Values of densities of states near the Fermi level for 7 crystals of three elements. They were calculated in FLEUR MaX-R8.1 with PBE. Geometries were not relaxed here. They were taken from a relaxation with PBEsol. Unlike the other columns, the mean atomic mass is derived from the formula.

```
crystal	DOS within 0.2 eV of the Fermi level (states/eV per atom)	mean atomic mass (u)
TiOF (R-3m)	0.7	27.62
CoCuSi2 (Pmc2_1)	0.3	44.66
ZrTiSi2 (Pmmn)	0.4	48.82
GaAlAs2 (R-3m)	0.5	61.64
GaCu6Ge (Pmm2)	0.3	65.45
PdPtSi2 (P2_1/m)	0.2	89.42
TaMoN (P4/nmm)	0.3	96.97
```

The mean atomic mass mostly runs against the density of states near the Fermi level. A higher density of states near the Fermi level tends to mean a lower mean atomic mass. Compare GaAlAs2 with CoCuSi2. GaAlAs2 has the higher density of states near the Fermi level (0.5 states/eV per atom against 0.3 states/eV per atom), but its mean atomic mass is higher (61.64 u against 44.66 u).